For 8 crystals that contain magnesium we compute the density of states near the Fermi level, band gap, mean nearest-neighbour distance and Fermi velocity with LAK in VASP. The table gives the values.

```json
[
  {"crystal": "Mg3Pd", "structure": "Cu3Au type", "DOS within 0.2 eV of the Fermi level (states/eV per atom)": 0.30, "band gap (eV)": 0.00, "mean nearest-neighbour distance (Å)": 2.9747, "mean Fermi velocity (×10⁵ m/s)": 10.48},
  {"crystal": "LiMg2Zn", "structure": "Heusler", "DOS within 0.2 eV of the Fermi level (states/eV per atom)": 0.24, "band gap (eV)": 0.00, "mean nearest-neighbour distance (Å)": 2.8664, "mean Fermi velocity (×10⁵ m/s)": 11.59},
  {"crystal": "LiMg2Ga", "structure": "Heusler", "DOS within 0.2 eV of the Fermi level (states/eV per atom)": 0.24, "band gap (eV)": 0.00, "mean nearest-neighbour distance (Å)": 2.8776, "mean Fermi velocity (×10⁵ m/s)": 6.82},
  {"crystal": "MgAg", "structure": "CsCl type", "DOS within 0.2 eV of the Fermi level (states/eV per atom)": 0.28, "band gap (eV)": 0.00, "mean nearest-neighbour distance (Å)": 2.9149, "mean Fermi velocity (×10⁵ m/s)": 13.21},
  {"crystal": "CaMg2", "structure": "I4/mmm", "DOS within 0.2 eV of the Fermi level (states/eV per atom)": 0.45, "band gap (eV)": 0.00, "mean nearest-neighbour distance (Å)": 3.1945, "mean Fermi velocity (×10⁵ m/s)": 7.59},
  {"crystal": "MgAu", "structure": "CsCl type", "DOS within 0.2 eV of the Fermi level (states/eV per atom)": 0.26, "band gap (eV)": 0.00, "mean nearest-neighbour distance (Å)": 2.8693, "mean Fermi velocity (×10⁵ m/s)": 13.83},
  {"crystal": "MgCd3", "structure": "R-3m", "DOS within 0.2 eV of the Fermi level (states/eV per atom)": 0.35, "band gap (eV)": 0.00, "mean nearest-neighbour distance (Å)": 3.1077, "mean Fermi velocity (×10⁵ m/s)": 11.14},
  {"crystal": "MgAu2", "structure": "I4/mmm", "DOS within 0.2 eV of the Fermi level (states/eV per atom)": 0.30, "band gap (eV)": 0.00, "mean nearest-neighbour distance (Å)": 2.8460, "mean Fermi velocity (×10⁵ m/s)": 11.50}
]
```

The largest value of the mean nearest-neighbour distance belongs to CaMg2 (3.1945 Å) and the smallest to MgAu2 (2.8460 Å). Crystals with a larger mean nearest-neighbour distance mostly have a higher density of states near the Fermi level as well. A case that does not fit is the comparison of LiMg2Ga (mean nearest-neighbour distance 2.8776 Å, density of states near the Fermi level 0.24 states/eV per atom) with MgAu2 (mean nearest-neighbour distance 2.8460 Å, density of states near the Fermi level 0.30 states/eV per atom), where the larger mean nearest-neighbour distance is accompanied by a lower density of states near the Fermi level.